### Elastic constant C33, maximum zone-centre phonon frequency without LO shift and formation energy across crystals that contain hafnium

For 10 crystals that contain hafnium, the elastic constant C33, maximum zone-centre phonon frequency without LO shift and formation energy were computed at the PET-OMat-S level with UPET. The table gives the results. Unlike the other columns, the mean atomic mass comes from the formula and not from the calculations.

| crystal | structure | C33 (GPa) | max. phonon at Γ, no LO shift (cm⁻¹) | mean atomic mass (u) | formation energy (eV/atom) |
|---|---|---|---|---|---|
| Zr3Hf3N8 | R-3m | 336 | 772.56 | 65.80 | −1.675 |
| ZrHfZn6 | I4mm | 113 | 211.67 | 82.75 | −0.184 |
| HfNbN2 | P-3m1 | 525 | 648.03 | 74.85 | −1.414 |
| ZrHf3N4 | I4/mmm | 513 | 498.33 | 85.34 | −1.810 |
| HfSnC2 | P3m1 | 217 | 658.10 | 80.31 | 0.183 |
| Zr3HfCN3 | R3m | 388 | 575.84 | 63.27 | −1.622 |
| Hf3Ga2W3 | R32 | 160 | 222.00 | 153.30 | −0.013 |
| Hf2Sn2PI | P4mm | 177 | 233.89 | 125.38 | −0.277 |
| Hf5SiN8 | I-4 | 187 | 797.04 | 73.76 | −1.448 |
| Hf5GeN8 | I-4 | 175 | 792.30 | 76.94 | −1.274 |

At the top of the maximum zone-centre phonon frequency without LO shift range stands Hf5SiN8 with 797.04 cm⁻¹. At the bottom stands ZrHfZn6 with 211.67 cm⁻¹. In most pairs of crystals, the one with the higher mean atomic mass has the lower maximum zone-centre phonon frequency without LO shift. An exception appears between Hf5GeN8 (mean atomic mass 76.94 u, maximum zone-centre phonon frequency without LO shift 792.30 cm⁻¹) and Zr3HfCN3 (mean atomic mass 63.27 u, maximum zone-centre phonon frequency without LO shift 575.84 cm⁻¹). The mean atomic mass is higher for Hf5GeN8, but its maximum zone-centre phonon frequency without LO shift is higher. A further exception is Hf2Sn2PI: its mean atomic mass of 125.38 u is higher than the 82.75 u of ZrHfZn6, yet its maximum zone-centre phonon frequency without LO shift (233.89 cm⁻¹) is higher than that of ZrHfZn6 (211.67 cm⁻¹). Among the 6 crystals that contain nitrogen, the maximum zone-centre phonon frequency without LO shift averages 680.68 cm⁻¹. Outside this group the average is 331.42 cm⁻¹.